### Point defects in crystals that contain yttrium: distance to the site's neighbours and change in volume per atom

We calculated distance to the site's neighbours and change in volume per atom for 14 point defects in crystals that contain yttrium. The method was PET-MAD-S 1.6. The program was UPET 0.3.1. The results are listed below.

| crystal | crystal structure | defect | mean distance to neighbours (Å) | change in volume (%) |
|---|---|---|---|---|
| LaY | P3m1 | 7.14% K | 3.852 | 0.263 |
| LaYCu2Sb4 | P4mm | Zr-doped, cell of 32 atoms | 3.237 | -2.590 |
| YOs2 | P6_3/mmc | 8.33% Ca | 3.157 | -0.068 |
| YAl2 | cubic Laves | Sn-doped, cell of 24 atoms | 2.894 | 1.335 |
| YRh3B | Pm-3m | Hf-doped, cell of 35 atoms | 2.867 | -0.806 |
| YSc2N3 | P2/m | 16.7% Ge | 2.725 | 13.054 |
| YIn3N4 | Pm-3m | Si-doped, cell of 32 atoms | 2.564 | 5.108 |
| YPt2Ge2 | Cmme | Zn-doped, cell of 30 atoms | 2.540 | -0.388 |
| Y2BiO2 | I4/mmm | 25% S | 2.495 | 10.329 |
| YNbBe2SiGe | P3m1 | 11.1% Sb | 2.333 | 1.353 |
| YSc2In2N5 | R3m | Zr-doped, cell of 40 atoms | 2.261 | -0.616 |
| YSc5N6 | P2/m | Ga-doped, cell of 24 atoms | 2.230 | -0.846 |
| Y2ScInN4 | I-4m2 | Si-doped, cell of 32 atoms | 2.219 | -0.460 |
| Y2Sc2InN5 | R3m | 12.5% Ti | 2.212 | -1.723 |

The change in volume per atom ranges from -2.590 % for Zr-doped LaYCu2Sb4 to 13.054 % for YSc2N3 with 16.7% Ge. No clear trend links distance to the site's neighbours and change in volume per atom in these data. Zn-doped YPt2Ge2 and Y2BiO2 with 25% S share almost the same distance to the site's neighbours: 2.540 Å against 2.495 Å. Their change in volume per atom differs clearly: -0.388 % against 10.329 %.